This table collects our PET-OMat-S results for the lattice parameter a, elastic constant C12 and minimum optical phonon frequency of 9 crystals of space group I-4m2 that contain carbon. We run all calculations in UPET.

<table>
<tr><th>crystal</th><th>a (Å)</th><th>C12 (GPa)</th><th>min. optical phonon at Γ (cm⁻¹)</th></tr>
<tr><td>Ti2W2CN</td><td>4.25</td><td>147.93</td><td>79</td></tr>
<tr><td>Si6PbC7</td><td>3.18</td><td>21.80</td><td>88</td></tr>
<tr><td>Si4PbC5</td><td>3.21</td><td>22.94</td><td>106</td></tr>
<tr><td>Ti2Mo2CN</td><td>4.25</td><td>115.18</td><td>117</td></tr>
<tr><td>NbSi4C5</td><td>3.13</td><td>43.83</td><td>122</td></tr>
<tr><td>VMnC</td><td>3.97</td><td>72.59</td><td>126</td></tr>
<tr><td>TaMnC</td><td>4.27</td><td>108.34</td><td>132</td></tr>
<tr><td>NbMnC</td><td>4.28</td><td>111.23</td><td>150</td></tr>
<tr><td>HfSi2C3</td><td>3.23</td><td>42.07</td><td>154</td></tr>
</table>

Of all entries, Ti2W2CN shows the highest elastic constant C12 (147.93 GPa) and Si6PbC7 the lowest elastic constant C12 (21.80 GPa). In most cases, a larger lattice parameter a goes with a higher elastic constant C12. Si4PbC5 and NbSi4C5 go against this tendency: Si4PbC5 has the larger lattice parameter a (3.21 Å against 3.13 Å), yet its elastic constant C12 is lower, 22.94 GPa against 43.83 GPa. For the remaining crystals the mean elastic constant C12 is 111.05 GPa, while for the 4 that contain silicon it is 32.66 GPa.